**Formation energy and effective electron mass of crystals that contain chlorine**

The table lists the formation energy and effective electron mass of 8 crystals that contain chlorine, calculated with PBE+D4 in VASP. The mean atomic mass follows directly from the formula.

```
crystal,formation energy (eV/atom),electron mass (mₑ),mean atomic mass (u)
Cd2BrCl3 (P3m1),-1.1674,0.3,68.5
Zn2BrCl3 (P3m1),-1.1560,0.3,52.8
Mg2BrCl3 (P3m1),-1.9652,0.4,39.1
KAgCl2 (P-3m1),-1.2014,0.4,54.5
Na6S2ClO8F (Fm-3m),-2.0108,0.5,21.4
Na6Se2ClO8F (Fm-3m),-1.6241,0.6,26.6
Na6Te2ClO8F (Fm-3m),-1.6187,0.6,32.0
Ca2BrCl3 (P3m1),-2.5135,1.0,44.4
```

Of all entries, Zn2BrCl3 has the highest formation energy, at −1.1560 eV/atom, while Ca2BrCl3 has the lowest, at −2.5135 eV/atom. The formation energy mostly falls as the effective electron mass rises: a larger effective electron mass tends to come with a lower formation energy. The trend fails for Na6Te2ClO8F against Mg2BrCl3. With the larger effective electron mass (0.6 mₑ against 0.4 mₑ), Na6Te2ClO8F has the higher formation energy (−1.6187 eV/atom against −1.9652 eV/atom).